Distance to the site's neighbours, change in volume per atom and substitution energy across a set of point defects in crystals that contain tin

Below, distance to the site's neighbours, change in volume per atom and substitution energy for 10 point defects in crystals that contain tin. All of it was calculated in the unnamed plane-wave code at the LDA level.

```
crystal      crystal structure                                                                defect  mean distance to neighbours (Å)  change in volume (%)  substitution energy (eV)
MgSnTeS                    R3m                                            As-doped, cell of 52 atoms                             2.73                   0.0                       1.4
Si4GeSn3                 P-43m                                            As-doped, cell of 32 atoms                             2.47                   0.5                       0.7
PtSn2                 fluorite                                            Pb-doped, cell of 24 atoms                             2.86                   0.7                       0.5
Cu3Ag3Sn2                 Pmm2  Cd-doped, −0.75% biaxial strain in the (100) plane, cell of 32 atoms                             2.83                   0.4                       0.4
Si3Ge4Sn                  P3m1                                            As-doped, cell of 32 atoms                             2.56                   0.2                       0.0
SiSn                        Cm                                            Al-doped, cell of 32 atoms                             2.59                   0.3                      −0.1
Si3Ge3Sn2C2                R3m                                            Ga-doped, cell of 30 atoms                             2.10                  −2.0                      −0.5
Si3SnC4                  P-43m                                            Al-doped, cell of 64 atoms                             1.98                  −0.9                      −0.9
GeSnSeS3                  C2/m                                            Cl-doped, cell of 24 atoms                             2.73                   0.4                      −1.1
Cd2SnO4                   Pbam                                            Al-doped, cell of 28 atoms                             1.94                  −2.9                      −1.3
```

The distance to the site's neighbours spans from Al-doped Cd2SnO4, at 1.94 Å, to Pb-doped PtSn2, at 2.86 Å. Sort by change in volume per atom and the distance to the site's neighbours mostly climbs along, though a few crystals step out of line. As-doped Si4GeSn3 breaks this: its change in volume per atom is larger than that of As-doped MgSnTeS, 0.5 % against 0.0 %, yet its distance to the site's neighbours is smaller, 2.47 Å against 2.73 Å.

Each defect is neutral, and the energies count atoms as exchanged with the pure elements.